Here, 9 films that contain titanium are listed with their surface energy and electron affinity. Each value was computed with PBE in VASP.

```
crystal         crystal structure    film  surface energy (J/m²)  electron affinity (eV)
HfTiO4(100)                  C2/m  15.4 Å                  0.916                    3.83
SrCaTi2O6(100)              I-42m  10.9 Å                  0.816                    3.59
TiO2(010)                    Pbca   4.6 Å                  0.609                    4.74
HfTiS4(010)                    Pc   6.2 Å                  0.188                    5.33
TiWO5(100)                 Pmn2_1   5.7 Å                  0.585                    5.19
YTiO3(100)                   Pnma   5.7 Å                  1.102                    3.07
TiS(11-20)                WC type   6.5 Å                  1.588                    3.80
Ti5Te4(001)                  I4/m   3.7 Å                  0.931                    3.85
CaTi2O5(010)                 Pmmn   5.9 Å                  0.632                    3.51
```

Among these crystals, the surface energy is highest for TiS(11-20), with 1.588 J/m². It is lowest for HfTiS4(010), with 0.188 J/m². In most cases, a higher surface energy goes with a smaller electron affinity. One exception can be seen when Ti5Te4(001) is compared with CaTi2O5(010). Ti5Te4(001) has the higher surface energy, 0.931 J/m² against 0.632 J/m². But its electron affinity is larger, 3.85 eV against 3.51 eV.